All values in the table were calculated with r2SCAN using the unnamed code. They cover the Young's modulus, formation energy and effective hole mass of 11 crystals of space group C2/m that contain oxygen.

```
crystal,Young's modulus (GPa),formation energy (eV/atom),hole mass (mₑ)
Tl2CuAuO2,14.03,-0.450,1.060
InCu7O4,22.49,-0.494,1.504
Li3Ag5O4,30.44,-0.782,0.907
Cs2CuAuO2,17.27,-1.004,0.582
Mg2CdHg3O6,65.16,-1.404,1.630
Mg2ZnHg3O6,73.25,-1.446,1.752
BaMg2Hg3O6,70.87,-1.659,2.563
CaMg2Hg3O6,70.47,-1.752,1.292
Ca2MgHg3O6,57.22,-1.828,1.285
Si3GeO8,496.52,-2.598,1.265
MgNb2O6,131.80,-2.921,2.385
```

Young's modulus and formation energy mostly move in opposite directions in this set. Mg2ZnHg3O6 has a higher Young's modulus than Ca2MgHg3O6, 73.25 GPa against 57.22 GPa, but a higher formation energy, -1.446 eV/atom against -1.828 eV/atom. This runs against the trend. In the table, Tl2CuAuO2 has the lowest Young's modulus, 14.03 GPa, and Si3GeO8 the highest, 496.52 GPa.

Not all of these crystals are necessarily accessible in practice. Some have so far only been computed.